Listed are 6 crystals that contain titanium with their refractive index and formation energy, as calculated with PBE in VASP 6.6.1.

\begin{tabular}{lrrr}
\hline
crystal & structure & long-wavelength refractive index & formation energy (eV/atom) \\
\hline
MgTi2PbO6 & I4mm & 2.2 & -2.5581 \\
Ca2ZrTiO6 & I4/m & 2.3 & -3.1977 \\
TiSnO4 & Pnc2 & 2.4 & -2.3217 \\
SrTi2SnO6 & P4mm & 2.4 & -2.7047 \\
PbTiO3 & cubic perovskite & 2.9 & -2.3012 \\
TiSi5C6 & P3m1 & 3.0 & -0.2111 \\
\hline
\end{tabular}

In most cases the formation energy is higher where the refractive index is higher. Ca2ZrTiO6 departs from this: its refractive index is higher than that of MgTi2PbO6 (2.3 against 2.2), yet its formation energy is lower (-3.1977 eV/atom against -2.5581 eV/atom). The formation energy ranges from -3.1977 eV/atom for Ca2ZrTiO6 to -0.2111 eV/atom for TiSi5C6.

Some of these crystals exist only on paper, and calculations of this kind cannot show whether all of them can be made.